### Computed bulk modulus, volume per atom and shear modulus for a set of crystals of space group P6/mmm

Calculations with PET-OMat-S in UPET 0.3.1 give the bulk modulus, volume per atom and shear modulus of the 19 crystals of space group P6/mmm listed below. The mean atomic mass is not a calculated result. It follows directly from the formula.

```
crystal	mean atomic mass (u)	bulk modulus (GPa)	volume per atom (Å³)	shear modulus (GPa)
YGa2	76.12	67.02	21.14	49
TbYZn4	84.89	63.93	20.50	33
CaZrNi10	59.85	154.10	13.14	75
Al2Mo	49.97	148.27	15.20	72
La2Zn3Ni4Ge3	77.22	94.86	16.73	43
ZrTi3B8	26.78	242.55	9.04	233
NbB2	38.18	262.91	9.35	203
Ce2Pt3Ru3B4	100.99	205.84	13.89	84
DyLuIr6B4	127.84	251.01	13.45	117
YCo6Ge6	67.56	157.49	13.59	85
MoB2	39.19	280.58	8.80	155
YSi2	48.36	77.93	19.14	12
FeB2	25.82	198.98	7.28	102
ZrCo3P2	55.00	197.99	12.49	77
YMn2Al3	46.62	98.69	17.31	54
NbSi2	49.69	141.13	14.86	35
Mg2ReB6	33.30	184.33	9.19	139
ReMoO6	47.27	166.33	15.10	104
Sc2Ta2Al3	76.11	107.51	18.36	79
```

The shear modulus and the bulk modulus tend to rise together: a higher shear modulus usually comes with a higher bulk modulus. YCo6Ge6 and ZrCo3P2 go against the tendency. With 85 GPa against 77 GPa, the shear modulus of YCo6Ge6 is higher, while its bulk modulus, 157.49 GPa, is lower than that of ZrCo3P2, 197.99 GPa. The trend also fails for Mg2ReB6 relative to Ce2Pt3Ru3B4. Although its shear modulus is higher (139 GPa versus 84 GPa), Mg2ReB6 has a bulk modulus of 184.33 GPa, which is lower than the 205.84 GPa of Ce2Pt3Ru3B4.